The table below lists the heat capacity at 300 K and formation energy of 10 crystals of three elements, calculated with r2SCAN in VASP 6.6.1.

\begin{tabular}{lrr}
\hline
crystal & isobaric heat capacity at 300 K (J/(K·mol of atoms)) & formation energy (eV/atom) \\
\hline
IrSbSe (P2\_13) & 23.7 & -0.5593 \\
MgHgO2 (R-3m) & 20.1 & -1.7035 \\
PtSnS4 (P2/m) & 22.9 & -0.2435 \\
Mo3PC2 (R32) & 19.5 & -0.1691 \\
HfRuSi (Pnma) & 22.8 & -0.9764 \\
Cd2TeSe (I-42d) & 24.3 & -0.6509 \\
NiIr3Si8 (Pm-3m) & 22.1 & -0.5117 \\
SrCuO2 (P4/mmm) & 22.1 & -1.9525 \\
Ca3CdF8 (Pm-3m) & 22.4 & -3.8176 \\
CoPdO2 (R-3m) & 17.8 & -1.0979 \\
\hline
\end{tabular}

The heat capacity at 300 K ranges from 17.8 J/(K·mol of atoms) for CoPdO2 to 24.3 J/(K·mol of atoms) for Cd2TeSe. No consistent pattern links the heat capacity at 300 K to the formation energy among these crystals. Averaged over the 3 crystals that contain oxygen, the heat capacity at 300 K is 20.0 J/(K·mol of atoms), against 22.5 J/(K·mol of atoms) for the rest.